## Overview of substitution energy and maximum gap near the Fermi level in point defects in crystals that contain gallium

Below are the substitution energy and maximum gap near the Fermi level of 12 point defects in crystals that contain gallium. All values were calculated with PBEsol using Quantum ESPRESSO.

| crystal | crystal structure | defect | substitution energy (eV) | max. gap near the Fermi level (eV) |
|---|---|---|---|---|
| Al2GaInO6 | Cm | Cd-doped, cell of 30 atoms | 6.4 | 2.309 |
| GaAl3N4 | Pm | C-doped, cell of 32 atoms | 4.6 | 2.997 |
| GaAlN2 | Cm | Zn-doped, cell of 36 atoms | 4.4 | 2.664 |
| AlGa3P4 | P-4m2 | Si-doped, cell of 32 atoms | 1.7 | 1.139 |
| Ga3InP4 | R3m | Hg-doped, +3% biaxial strain in the (0001) plane, cell of 32 atoms | 1.6 | 0.544 |
| Zn2GaCuSe4 | I-42m | Hg-doped, cell of 32 atoms | 1.3 | 0.311 |
| Al2Ga2As3P | Pm | Zn-doped, cell of 32 atoms | 0.8 | 1.098 |
| Al4GaAs5 | Imm2 | S-doped, cell of 30 atoms | 0.1 | 1.284 |
| AlGa4N5 | R3m | Si-doped, cell of 40 atoms | 0.1 | 1.890 |
| Ga5InP6 | P3m1 | Al-doped, cell of 36 atoms | −0.4 | 0.890 |
| AlGa3O6 | Cm | Sc-doped, cell of 30 atoms | −3.3 | 2.790 |
| Ga3InO6 | R3 | Sc-doped, cell of 40 atoms | −5.0 | 2.418 |

In these data, substitution energy and maximum gap near the Fermi level do not appear to be related in any clear way. Averaged over the 4 crystals that contain phosphorus, the maximum gap near the Fermi level is 0.918 eV. For the rest it is 2.083 eV. Here the defects carry no charge, and atoms are exchanged with the pure elements in computing their energies.